### Minimum direct gap, ionisation energy and electron affinity of films with (010) faces that contain oxygen

Below are 13 films with (010) faces that contain oxygen. For each one the table gives the minimum direct gap, ionisation energy and electron affinity, as calculated with PBE in CP2K 2026.2. Structure relaxation was done separately, with PBEsol, ahead of the calculations reported here.

| crystal | crystal structure | film | minimum direct gap (eV) | ionisation energy (eV) | electron affinity (eV) |
|---|---|---|---|---|---|
| HfTiO4(010) | P2_1/m | 5.8 Å | 4.2 | 7.5 | 3.4 |
| YNbO4(010) | C2/c | 10.9 Å | 3.5 | 7.0 | 3.6 |
| TaAlO4(010) | Pbcn | 16.9 Å | 3.3 | 7.0 | 3.7 |
| La2MgTiO6(010) | P2_1/c | 11.1 Å | 3.1 | 5.7 | 2.7 |
| HfSnO4(010) | P2_1/m | 3.4 Å | 2.9 | 7.9 | 5.0 |
| Nb2O5(010) | Pmmn | 6.4 Å | 2.8 | 5.9 | 4.1 |
| TiO2(010) | Pbca | 9.2 Å | 2.6 | 8.0 | 5.4 |
| GaHO2(010) | Pnma | 7.4 Å | 2.6 | 6.7 | 4.1 |
| Ta2O5(010) | Pmmn | 13.0 Å | 2.1 | 5.6 | 4.6 |
| Ge2N2O(010) | Cmc2_1 | 11.6 Å | 2.0 | 6.6 | 4.6 |
| V2O5(010) | Pmmn | 5.8 Å | 1.9 | 6.6 | 5.0 |
| ZrGeO4(010) | Cmmm | 13.4 Å | 1.1 | 7.4 | 6.3 |
| AlInCu2O4(010) | C2/m | 6.1 Å | 0.4 | 4.6 | 4.2 |

In most cases, the crystals with a larger electron affinity show a smaller minimum direct gap. Exceptions exist. Take TiO2(010): its electron affinity, 5.4 eV, is larger than that of AlInCu2O4(010), 4.2 eV. Yet its minimum direct gap, 2.6 eV, is larger than that of AlInCu2O4(010), 0.4 eV. At the top end of the electron affinity range sits ZrGeO4(010) with 6.3 eV, and at the bottom end sits La2MgTiO6(010) with 2.7 eV.